### Table of formation energy, density and volume per atom: crystals that contain silver

This table holds calculated formation energy, density and volume per atom for 17 crystals that contain silver. The method was PBEsol, and the program was GPAW.

| crystal | formation energy (eV/atom) | density (g/cm³) | volume per atom (Å³) |
|---|---|---|---|
| Cu3AgRu4 (R-3m) | 0.390 | 11.07 | 13.2 |
| NiCu4AgBi2 (Pm) | 0.124 | 10.80 | 16.1 |
| Ag3Mo (Fm-3m) | 0.645 | 10.65 | 16.4 |
| InAg9SnBi (Amm2) | -0.006 | 10.55 | 18.5 |
| Cu3Ag3SnBi (Pmm2) | 0.096 | 10.22 | 17.1 |
| CuAg2Sn (P3m1) | 0.152 | 9.44 | 17.5 |
| NaAg4Bi2 (R-3m) | -0.035 | 9.12 | 22.7 |
| AlCoAg (P3m1) | 0.059 | 7.72 | 13.9 |
| AgNbO3 (Cmcm) | -1.887 | 6.97 | 11.9 |
| Ag6AsPO8 (P23) | -0.792 | 6.62 | 13.8 |
| Ba2Ag2CS (P-6m2) | -0.097 | 6.42 | 23.0 |
| Ca3Ag3Sb2As (P-62m) | -0.729 | 6.15 | 22.9 |
| NbAg3Te2S2 (Cmm2) | -0.192 | 5.84 | 26.2 |
| Li2Al3Ag3 (Pmmn) | -0.164 | 5.53 | 15.7 |
| YGaAg2H8 (I-4) | 0.019 | 5.29 | 10.0 |
| Cs2Ag2Br3Cl3 (Fmm2) | -1.127 | 4.77 | 28.8 |
| NaCu3Ag2Cl6 (P31m) | -0.622 | 4.05 | 21.9 |

- Broadly, formation energy rises with density.
- AgNbO3 and YGaAg2H8 go against this tendency. The density of AgNbO3 is 6.97 g/cm³ and that of YGaAg2H8 is 5.29 g/cm³, but the formation energy of AgNbO3, -1.887 eV/atom, is lower than that of YGaAg2H8, 0.019 eV/atom.
- At the ends of the density range stand NaCu3Ag2Cl6, with 4.05 g/cm³, and Cu3AgRu4, with 11.07 g/cm³.
- The 4 crystals that contain bismuth have a mean density of 10.17 g/cm³, the others one of 6.96 g/cm³.